## Density of states near the Fermi level and maximum shift of a host atom of oxygen interstitials from calculation

For 11 oxygen interstitials, the density of states near the Fermi level and maximum shift of a host atom were calculated with PBE+D3(BJ) using VASP and are given below.

| crystal | crystal structure | defect | DOS within 0.4 eV of the Fermi level (states/eV per atom) | max. shift of a host atom (Å) |
|---|---|---|---|---|
| CuTe | Pmmn | O interstitial, cell of 33 atoms | 0.37 | 0.29 |
| PtTe2 | CdI2 type | O interstitial, cell of 28 atoms | 0.36 | 0.37 |
| Pt4Te3Se4S | P3m1 | O interstitial, cell of 37 atoms | 0.31 | 0.44 |
| NbMoSe4 | P-6m2 | O interstitial, cell of 25 atoms | 0.25 | 0.48 |
| Pt3Se5S | P3m1 | O interstitial, cell of 37 atoms | 0.21 | 0.49 |
| NbMoSe2S2 | P3m1 | O interstitial, −0.8% biaxial strain in the (0001) plane, cell of 25 atoms | 0.24 | 0.53 |
| HfTe2 | CdI2 type | O interstitial, cell of 28 atoms | 0.24 | 0.82 |
| TiSe2 | CdI2 type | O interstitial, cell of 28 atoms | 0.27 | 0.89 |
| HfTeSe | P3m1 | O interstitial, cell of 28 atoms | 0.18 | 1.02 |
| HfPt2Se6 | P-3m1 | O interstitial, cell of 37 atoms | 0.16 | 1.05 |
| NbMoS4 | P-6m2 | O interstitial, cell of 25 atoms | 0.22 | 1.12 |

The density of states near the Fermi level ranges from 0.16 states/eV per atom for the O interstitial in HfPt2Se6 to 0.37 states/eV per atom for the O interstitial in CuTe. As a tendency, the maximum shift of a host atom is smaller for the crystals with a higher density of states near the Fermi level. The tendency fails for the O interstitial in TiSe2 and the O interstitial in Pt3Se5S. Although the O interstitial in TiSe2 has the higher density of states near the Fermi level, 0.27 states/eV per atom against 0.21 states/eV per atom, its maximum shift of a host atom of 0.89 Å is larger than the 0.49 Å of the O interstitial in Pt3Se5S.